Calculated maximum zone-centre phonon frequency without LO shift, effective electron mass, density and effective hole mass are given here for 15 crystals that contain lithium. The method is PBEsol, and the program is the unnamed code.

| crystal | max. phonon at Γ, no LO shift (cm⁻¹) | electron mass (mₑ) | density (g/cm³) | hole mass (mₑ) |
|---|---|---|---|---|
| KLiTa2O6 (R32) | 927.91 | 0.481 | 6.999 | 2.216 |
| Li2O (antifluorite) | 535.10 | 0.507 | 2.066 | 1.281 |
| Li3PS4 (I-42m) | 529.16 | 1.132 | 1.952 | 1.278 |
| Li2AuCl3 (P-3m1) | 374.22 | 0.460 | 4.916 | 1.173 |
| LiScO2 (R-3m) | 799.99 | 0.567 | 2.825 | 1.129 |
| Li2PbO2 (P2_12_12_1) | 575.61 | 0.470 | 6.327 | 0.973 |
| LiAlS2 (P6_3/mmc) | 659.12 | 0.503 | 2.116 | 0.788 |
| LiCuO (Cmme) | 715.68 | 0.458 | 3.944 | 0.748 |
| Li2S (antifluorite) | 384.65 | 0.392 | 1.687 | 0.697 |
| NaLiIn2Se4 (C222_1) | 316.24 | 0.227 | 4.081 | 0.570 |
| LiCuS (half-Heusler) | 388.14 | 0.192 | 4.144 | 0.436 |
| LiTaSe3 (R3c) | 313.04 | 0.339 | 6.616 | 0.323 |
| SrLiP (P-62m) | 341.11 | 0.343 | 3.201 | 0.288 |
| Li3Bi (Fm-3m) | 320.22 | 0.346 | 5.186 | 0.216 |
| LiCuS (P4_2/mmc) | 484.54 | 0.097 | 4.083 | 0.209 |

Crystals with a larger effective hole mass mostly have a larger effective electron mass as well. The rule has exceptions. The tendency fails for KLiTa2O6 and LiScO2. The effective hole mass is 2.216 mₑ for KLiTa2O6 and 1.129 mₑ for LiScO2. The effective electron mass is 0.481 mₑ for KLiTa2O6 and 0.567 mₑ for LiScO2, so that of KLiTa2O6 is smaller. The comparison of Li2AuCl3 with LiAlS2 gives one more exception. The effective hole mass is 1.173 mₑ for Li2AuCl3 and 0.788 mₑ for LiAlS2, so Li2AuCl3 has the larger value. The effective electron mass is 0.460 mₑ for Li2AuCl3 and 0.503 mₑ for LiAlS2, which makes it smaller for Li2AuCl3.